A table of formation energy, net spin moment per atom and lattice parameter b for crystals of space group Pnma that contain tin

The table lists the formation energy, net spin moment per atom and lattice parameter b of 8 crystals of space group Pnma that contain tin, calculated with PBE+U in VASP. The mean atomic mass requires no calculation, since the formula alone fixes it.

```
crystal     mean atomic mass (u)  formation energy (eV/atom)  net moment per atom (μB)  b (Å)
Rb2MnSnO3                   56.1                       -1.68                     0.000   6.38
RbNiSnO4                    46.7                       -1.47                     0.000   6.32
CaNiSnO4                    40.2                       -2.20                     0.286   6.17
EuPtSn                     155.2                       -0.87                     2.376   4.73
GdPdSn                     127.5                       -0.89                     0.000   4.67
EuNi2Sn3Pb                 119.0                       -0.27                     1.009   4.49
GdCoSn                     111.6                       -0.44                     2.377   4.47
Gd3NiSn2                   128.0                       -0.65                     3.713   4.36
```

No crystal in the table exceeds Rb2MnSnO3 in lattice parameter b, at 6.38 Å, and none falls below Gd3NiSn2, at 4.36 Å. The lattice parameter b broadly decreases as the formation energy increases across the table. The trend does not hold for EuNi2Sn3Pb relative to Gd3NiSn2. The formation energy is higher for EuNi2Sn3Pb (-0.27 eV/atom) than for Gd3NiSn2 (-0.65 eV/atom), while the lattice parameter b is larger for EuNi2Sn3Pb (4.49 Å) than for Gd3NiSn2 (4.36 Å). Splitting the table into the 3 crystals that contain oxygen and the rest gives a mean lattice parameter b of 6.29 Å for the first group and 4.54 Å for the second.